The table covers 11 crystals that contain zirconium. For each one it lists the band gap, effective electron mass and effective hole mass, as calculated in VASP 6.6.1 with LAK. The structures used here had already been relaxed with another method, r2SCAN.

```
crystal,structure,band gap (eV),electron mass (mₑ),hole mass (mₑ)
ZrHf2GeO8,Cmmm,3.212,0.78,2.048
ZrHfTi2O8,C2/m,2.593,1.01,1.977
ZrSi3O8,Immm,3.917,1.00,1.635
ZrGe3O8,Immm,2.619,0.31,1.602
ZrSi2Ge4SnO16,Cm,3.165,0.36,1.520
Zr3TiCo4Sb4,P-43m,1.226,1.78,1.262
ZrAl2O5,Cmcm,5.406,1.43,1.194
ZrSi4C5,R3m,1.100,0.35,0.373
Zr3HfSe8,Amm2,0.847,0.65,0.347
Zr3HfSe8,P1,1.090,1.46,0.337
ZrHf3Se8,P1,1.185,0.79,0.320
```

You will see that effective hole mass and band gap tend to rise together: where the effective hole mass is larger, the band gap is mostly larger as well. ZrHfTi2O8 and ZrAl2O5 run against this: ZrHfTi2O8 has the larger effective hole mass (1.977 mₑ against 1.194 mₑ), yet its band gap is smaller (2.593 eV against 5.406 eV). If we sort the table by effective hole mass, ZrHf2GeO8 comes out on top with 2.048 mₑ and ZrHf3Se8 at the bottom with 0.320 mₑ.